For 11 crystals that contain cadmium, the band gap and effective electron mass were calculated with revPBE using GPAW. The results are collected in the following table. The geometries were not relaxed in these calculations but taken from an earlier relaxation with PBE. The column for mean atomic mass requires no calculation of the kind described above. It is determined by the formula.

```
crystal             mean atomic mass (u)  band gap (eV)  electron mass (mₑ)
CdPbSeS (P3m1)                    107.66           1.17               0.288
CdBi2S4 (I-42d)                    94.09           1.05               0.231
Cd3Sn3Se5S (P3m1)                  93.36           0.62               0.818
Mg3Zn2CdTe6 (P3m1)                 90.14           1.18               0.121
CdS (P6_3mc)                       72.23           1.19               0.133
TaCd2BiO6 (R-3)                    71.07           2.03               0.450
Zn3CdSe2S2 (P3m1)                  66.33           0.81               0.119
LaYCdO4 (I4mm)                     57.75           0.98               0.697
CdCo4HgO8 (F-43m)                  48.34           0.58               0.813
Cd2SO4 (P2/c)                      45.84           1.80               0.361
CdSnF6 (R-3)                       43.14           3.98               0.547
```

No clear relation between the band gap and the mean atomic mass is apparent in this table.